This table gives the lattice parameter a and lattice parameter b of 6 crystals of space group Pmm2 that contain iodine as calculated with r2SCAN in GPAW 26.7.0.

```
crystal  a (Å)   b (Å)
MgCuPI   3.714  4.3087
MgNiPI   3.764  4.2864
MgCoPI   3.854  4.2902
MgZnPI   4.131  4.3247
BaPbPI   4.331  5.2323
SrCaAsI  4.886  4.9827
```

Of all crystals in the table, SrCaAsI has the largest lattice parameter a, at 4.886 Å, and MgCuPI the smallest, at 3.714 Å. As a rule, where the lattice parameter b is larger, the lattice parameter a is larger too. MgCuPI and MgNiPI go against this tendency: MgCuPI has the larger lattice parameter b (4.3087 Å against 4.2864 Å), yet its lattice parameter a is smaller, 3.714 Å against 3.764 Å.